Calculated values of density, band gap and effective hole mass across crystals of space group Cm

The table that follows reports the density, band gap and effective hole mass of 12 crystals of space group Cm, each calculated with LDA in VASP.

```
crystal	density (g/cm³)	band gap (eV)	hole mass (mₑ)
Na4SiGeO6	3.1	3.430	3.40
ZrHfIn4Si2O14	5.8	2.825	2.54
LaYSc2O6	5.4	3.171	1.79
Cs2Zn2Sb2SeS5	4.6	0.765	0.83
GeC7	4.6	1.152	0.57
InAlN2	5.6	1.344	0.42
LiAsSe2	5.0	0.327	0.27
Zn5CdTeSe3S2	5.4	0.626	0.25
Zn5CdTe2Se3S	5.6	0.803	0.22
Zn5CdTe3Se3	5.8	0.601	0.21
Si5Ge3	3.6	0.345	0.15
AlGa6InAs6P2	5.0	0.582	0.12
```

As a rule, though not without exceptions, a larger band gap goes along with a larger effective hole mass in this set. Compare Zn5CdTe3Se3 with LiAsSe2. The band gap is larger for Zn5CdTe3Se3 (0.601 eV against 0.327 eV), but the effective hole mass of Zn5CdTe3Se3 is smaller (0.21 mₑ against 0.27 mₑ).

Of all the entries, Na4SiGeO6 reaches the largest band gap, 3.430 eV, whereas LiAsSe2 shows the smallest, 0.327 eV. Of the entries, 3 crystals contain oxygen, and their mean band gap is 3.142 eV, whereas the remaining crystals average 0.727 eV.